For 19 crystals of four elements, the formation energies listed here were calculated with PBEsol, using VASP 6.6.1. The mean atomic mass is given by the chemical formula alone and was not calculated.

| crystal | formation energy (eV/atom) | mean atomic mass (u) |
|---|---|---|
| CsKPb2Cl6 (P4/mmm) | -1.49 | 79.91 |
| ScInSeS2 (P2/m) | -0.99 | 60.57 |
| Rb2SnPbI6 (P4/mmm) | -1.07 | 125.82 |
| BaSrHgAs2 (P3m1) | -0.80 | 115.08 |
| Ni2AgPdSi4 (Pm) | -0.29 | 55.50 |
| Al2Ga9InN12 (Cm) | -0.71 | 40.18 |
| CsRbTeI6 (F-43m) | -1.01 | 123.04 |
| Ba2SrNb3O9 (Cmmm) | -3.00 | 52.33 |
| Ge2Sn3PbC2 (R3m) | 0.69 | 91.58 |
| ZrHf3C2N2 (Pm) | -1.55 | 84.84 |
| Sc2AlIn3N6 (C2/m) | -0.76 | 45.45 |
| Ge4SnPb4C (R3m) | 0.56 | 125.00 |
| HfAg2PbS4 (C2/m) | -0.70 | 91.21 |
| Li4GaIn2Bi (R-3m) | -0.31 | 67.01 |
| ZrHfTi2S8 (P422) | -1.24 | 51.83 |
| MnHgSeS (Cm) | -0.26 | 91.64 |
| Zr2HfNbN4 (P-6m2) | -1.77 | 63.73 |
| BaRu2PbO6 (I-42m) | -1.44 | 64.27 |
| Mg2CdCu3As4 (P-42m) | -0.05 | 65.13 |

Judging from this table, the formation energy says little about the mean atomic mass. For the 3 crystals that contain tin, the formation energy averages 0.06 eV/atom, whereas the other crystals average -1.02 eV/atom.